# Ionisation energy and minimum direct gap of sheets that contain oxygen

For 12 sheets that contain oxygen, we calculated the ionisation energy and minimum direct gap using PBE+D3(BJ) as implemented in VASP 6.6.1, and the results are collected here.

| crystal | form | ionisation energy (eV) | minimum direct gap (eV) |
|---|---|---|---|
| Ta2Mo2O11 | single layer | 8.64 | 2.7 |
| LiIO4 | 4 layers | 8.45 | 1.8 |
| SnO2 | parallel, O over O | 8.24 | 2.8 |
| AlOF | 3 layers | 7.97 | 5.6 |
| AlClO | 2 layers | 7.85 | 6.1 |
| In2Cd2O5 | 2 layers | 7.65 | 0.8 |
| NiPtO4 | 2 layers | 7.28 | 0.5 |
| YIO | 2 layers | 6.24 | 3.8 |
| NaBH4O4 | single layer | 5.95 | 4.7 |
| Tl2O | 2 layers | 4.69 | 1.0 |
| CdH2O2 | 3 layers | 4.32 | 1.9 |
| MgZnH4O4 | single layer | 3.85 | 2.5 |

In this table, the minimum direct gap and the ionisation energy show no clear relation. The ionisation energy ranges from 3.85 eV for MgZnH4O4 to 8.64 eV for Ta2Mo2O11.